The table lists the minimum optical phonon frequency, density and volume per atom of 7 crystals of space group P-6m2 that contain oxygen, calculated with PET-OMAD-S in UPET 0.3.1.

| crystal | min. optical phonon at Γ (cm⁻¹) | density (g/cm³) | volume per atom (Å³) |
|---|---|---|---|
| TiSiO4 | 11 | 1.9 | 20.51 |
| Ga2InCuO4 | 48 | 6.7 | 11.85 |
| Al2InCuO4 | 55 | 5.6 | 10.90 |
| Sc2InCuO4 | 57 | 5.1 | 13.42 |
| LaYO3 | 82 | 4.4 | 20.67 |
| LaScO3 | 128 | 4.1 | 18.63 |
| MgZnO2 | 194 | 4.5 | 11.19 |

The density and the minimum optical phonon frequency show no clear relation in this set. The minimum optical phonon frequency spans from 11 cm⁻¹ for TiSiO4 to 194 cm⁻¹ for MgZnO2.